# Table of effective hole mass, minimum direct gap and effective electron mass for crystals of space group P3m1

Calculated values of the effective hole mass, minimum direct gap and effective electron mass for 6 crystals of space group P3m1 are collected in the table. The calculations used PBEsol in GPAW. The crystal structures were relaxed beforehand with LDA, a different method from the one used for these values.

```
crystal,hole mass (mₑ),minimum direct gap (eV),electron mass (mₑ)
HfSiC2,0.793,1.26,0.322
ScInN2,0.521,1.15,0.197
ScAl2InAs4,0.305,1.01,0.904
InBN2,0.282,0.37,0.143
Zn3TeS2,0.234,0.31,0.127
Al3In3As5P,0.147,0.62,0.061
```

In most cases, a crystal with a larger effective electron mass also has a larger effective hole mass. Compare ScAl2InAs4 with HfSiC2. The effective electron mass of ScAl2InAs4 is larger (0.904 mₑ against 0.322 mₑ), while its effective hole mass is smaller (0.305 mₑ against 0.793 mₑ). The effective electron mass ranges from 0.061 mₑ for Al3In3As5P to 0.904 mₑ for ScAl2InAs4.